### Table of effective hole masses for crystals of space group P3m1

We calculated the effective hole masses of 18 crystals of space group P3m1 with LDA in FLEUR, and the table summarizes the results. Structural relaxation was done beforehand with PBE+D3(BJ). Unlike the other columns, the mean atomic mass follows from the chemical formula and needs no calculation.

| crystal | hole mass (mₑ) | mean atomic mass (u) |
|---|---|---|
| Al4TeSe2S | 0.31 | 53 |
| GaInS2 | 0.25 | 62 |
| In4SeS3 | 0.15 | 79 |
| SnSeS | 0.66 | 77 |
| WSeS | 0.84 | 98 |
| CuSbPCl | 0.61 | 63 |
| ZrHfSn2S8 | 0.78 | 64 |
| Mg2IBr3 | 0.56 | 69 |
| Ga3InSe3S | 0.19 | 74 |
| Ga3InSe2S2 | 0.22 | 68 |
| Mo2TeSe2S | 1.01 | 85 |
| ZrPI | 0.89 | 83 |
| Mo2SeS3 | 0.78 | 61 |
| LaGaTe3 | 0.51 | 118 |
| Zr2SeS3 | 0.28 | 60 |
| HfSeS | 0.26 | 97 |
| Al4Se3S | 0.43 | 47 |
| Hf2Sn2SeS7 | 0.53 | 75 |

Of all the crystals listed, Mo2TeSe2S has the largest effective hole mass, at 1.01 mₑ. The smallest value belongs to In4SeS3, at 0.15 mₑ. We see no clear trend connecting the effective hole mass to the mean atomic mass here. With mean atomic masses of 98 u and 97 u, WSeS and HfSeS are hardly different in this respect. Their effective hole masses, 0.84 mₑ and 0.26 mₑ, are clearly apart. If we separate out the 4 crystals that contain indium, their mean effective hole mass comes to 0.20 mₑ, against 0.60 mₑ for the rest.